## Computed mean nearest-neighbour distance, band gap and electron affinity of films that contain barium

Here we list mean nearest-neighbour distance, band gap and electron affinity for 17 films that contain barium. The calculations used HSE06 and were run in the unnamed code.

| crystal | crystal structure | film | mean nearest-neighbour distance (Å) | band gap (eV) | electron affinity (eV) |
|---|---|---|---|---|---|
| BaMgF4(010) | Cmc2_1 | 7.3 Å | 2.0748 | 8.6 | 1.050 |
| BaMoO4(001) | I4_1/a | 9.5 Å | 1.9200 | 5.6 | 2.378 |
| BaNiF6(11-20) | R-3m | 3.7 Å | 1.8913 | 4.2 | 5.979 |
| Ba2ZrO4(100) | I4/mmm | 10.4 Å | 2.2290 | 3.6 | 0.899 |
| Ba2Sn3O8(110) | C2/m | 11.4 Å | 2.1080 | 3.6 | 2.291 |
| Ba3Lu2O6(101) | I4/mmm | 4.2 Å | 2.2320 | 3.6 | 1.262 |
| BaY2NiO5(100) | Immm | 3.7 Å | 2.1691 | 3.5 | 1.513 |
| Ba2Cu2O3(100) | C2/m | 6.5 Å | 1.9748 | 3.1 | 1.285 |
| Ba2SrS3(100) | Immm | 11.0 Å | 3.0067 | 2.7 | 1.636 |
| BaTiS4(001) | C2/c | 5.6 Å | 2.2996 | 2.6 | 3.117 |
| BaAgSeF(100) | P4/nmm | 8.6 Å | 2.5903 | 2.0 | 2.179 |
| Ba2MgAs2(100) | Cmc2_1 | 4.5 Å | 2.7979 | 1.5 | 1.293 |
| Ba3ZnN2O(110) | P4/mmm | 8.6 Å | 2.2635 | 1.4 | 1.376 |
| Ba2HfSe4(100) | I4/mmm | 12.8 Å | 2.7785 | 1.4 | 3.467 |
| Ba4P2O(110) | Cmce | 6.5 Å | 2.7400 | 1.3 | 1.480 |
| BaAgP(11-20) | P6_3/mmc | 4.4 Å | 2.7095 | 1.2 | 2.124 |
| Ba2ZnAsN(010) | P2_1/m | 6.2 Å | 2.2338 | 0.8 | 2.498 |

In most cases, the band gap is smaller where the mean nearest-neighbour distance is larger. This is a tendency, not a rule. The trend does not hold for Ba2SrS3(100) and Ba2ZnAsN(010). Mean nearest-neighbour distance: 3.0067 Å for Ba2SrS3(100), 2.2338 Å for Ba2ZnAsN(010). Band gap: 2.7 eV for Ba2SrS3(100), 0.8 eV for Ba2ZnAsN(010). So Ba2SrS3(100) has the larger mean nearest-neighbour distance, but its band gap is larger. The mean nearest-neighbour distance is almost equal for BaMgF4(010) and Ba2Sn3O8(110), at 2.0748 Å and 2.1080 Å. The band gap is not: 8.6 eV for BaMgF4(010), 3.6 eV for Ba2Sn3O8(110).